Computed values for crystals that contain sulfur: effective electron mass, mean nearest-neighbour distance and formation energy

Below, 13 crystals that contain sulfur are compared by their effective electron mass, mean nearest-neighbour distance and formation energy, each calculated with HSE06 as implemented in VASP.

\begin{tabular}{lrrrr}
\hline
crystal & structure & electron mass (mₑ) & mean nearest-neighbour distance (Å) & formation energy (eV/atom) \\
\hline
GaCuS2 & I-42d & 0.196 & 2.298 & -0.72 \\
AlCd2AgS4 & I-42m & 0.208 & 2.372 & -0.82 \\
MgS & wurtzite & 0.266 & 2.448 & -1.56 \\
KMg2GaS4 & I-42m & 0.274 & 2.420 & -1.27 \\
HgPbS2 & P-4m2 & 0.286 & 2.655 & -0.24 \\
AgSbS2 & Pnma & 0.366 & 2.489 & -0.22 \\
CuSbS2 & Pnma & 0.367 & 2.350 & -0.30 \\
ScInAg2S4 & I-4 & 0.368 & 2.488 & -0.91 \\
CuAgSb2S4 & Pmn2\_1 & 0.372 & 2.396 & -0.25 \\
Cu3AgSb4S8 & Pm & 0.383 & 2.372 & -0.28 \\
AlGaTeS2 & Cc & 0.407 & 2.340 & -0.84 \\
CaMg2S3 & P-3m1 & 0.452 & 2.651 & -1.78 \\
GeS2 & I-42d & 0.720 & 2.222 & -0.37 \\
\hline
\end{tabular}

At one end of the range sits GeS2, with an effective electron mass of 0.720 mₑ. At the other end is GaCuS2, with 0.196 mₑ. Knowing the effective electron mass of a crystal here tells us little about its mean nearest-neighbour distance.